# Crystals of three elements: effective electron mass and minimum direct gap

For 11 crystals of three elements, the table gives the effective electron mass and minimum direct gap that the unnamed code yields at the HISS level. We take the crystal structures as relaxed with HSE06 and do not relax them again.

| crystal | electron mass (mₑ) | minimum direct gap (eV) |
|---|---|---|
| In4AsP3 (P3m1) | 0.084 | 1.41 |
| MgTiO3 (R3c) | 1.668 | 6.20 |
| Ba2HfSe4 (I4/mmm) | 0.247 | 1.72 |
| Sr2MgSb2 (Cmc2_1) | 0.296 | 1.88 |
| In2GeTe (I-42d) | 0.037 | 0.66 |
| BiFeO3 (R3c) | 1.636 | 4.26 |
| SrGeF6 (Fm-3m) | 0.615 | 9.90 |
| Ca2Ge3O8 (C2/m) | 0.398 | 6.45 |
| Ba3MoO6 (C2/m) | 0.801 | 4.40 |
| SrB2C2 (I4/mcm) | 0.702 | 1.89 |
| MgHgTe2 (I-42d) | 0.136 | 1.90 |

SrGeF6 shows the largest minimum direct gap in the table (9.90 eV), while In2GeTe shows the smallest (0.66 eV). A larger minimum direct gap tends to go with a larger effective electron mass in this set. One exception involves SrGeF6 and BiFeO3. The minimum direct gap of SrGeF6 is larger (9.90 eV against 4.26 eV), but its effective electron mass is smaller (0.615 mₑ against 1.636 mₑ).